# Calculated maximum atomic spin moment and maximum gap near the Fermi level of point defects in crystals that contain oxygen

Here we compare 14 point defects in crystals that contain oxygen by their maximum atomic spin moment and maximum gap near the Fermi level. The values are not measured but calculated, with DD-r2SCANH in VASP 6.6.1. The calculations use structures that had previously been relaxed with r2SCAN.

```
crystal   crystal structure                      defect  max. spin moment of an atom (μB)  max. gap near the Fermi level (eV)
ZrO2                 Pca2_1                      25% Cd                               0.7                               2.999
ZrGeO4               I4_1/a  In-doped, cell of 24 atoms                               0.2                               5.375
BiFeO3                  R3c   K-doped, cell of 40 atoms                               4.1                               1.296
AlCuO2             P6_3/mmc  As-doped, cell of 32 atoms                               0.2                               1.114
Ta2O5                  Pmmn                    12.5% Rh                               0.9                               2.377
CaAl2O4              P2_1/m  Sc-doped, cell of 28 atoms                               0.8                               5.032
MgTiO3                  R3c  In-doped, cell of 40 atoms                               0.2                               4.409
In2O3                  R-3c  Fe-doped, cell of 40 atoms                               4.3                               3.624
InGaZnO4                R3m  Hg-doped, cell of 28 atoms                               0.2                               1.800
RhBO3                  R-3c  Ru-doped, cell of 40 atoms                               0.9                               1.989
BaWO4                I4_1/a  Cs-doped, cell of 24 atoms                               0.5                               5.008
Mg2SiO4               P-3m1   B-doped, cell of 42 atoms                               0.3                               5.240
SiSn6O8               F-43m  Ga-doped, cell of 30 atoms                               0.4                               1.792
SnO2               P4_2/mnm  Zn-doped, cell of 24 atoms                               0.3                               2.444
```

In this table, maximum atomic spin moment and maximum gap near the Fermi level show no clear relation to each other.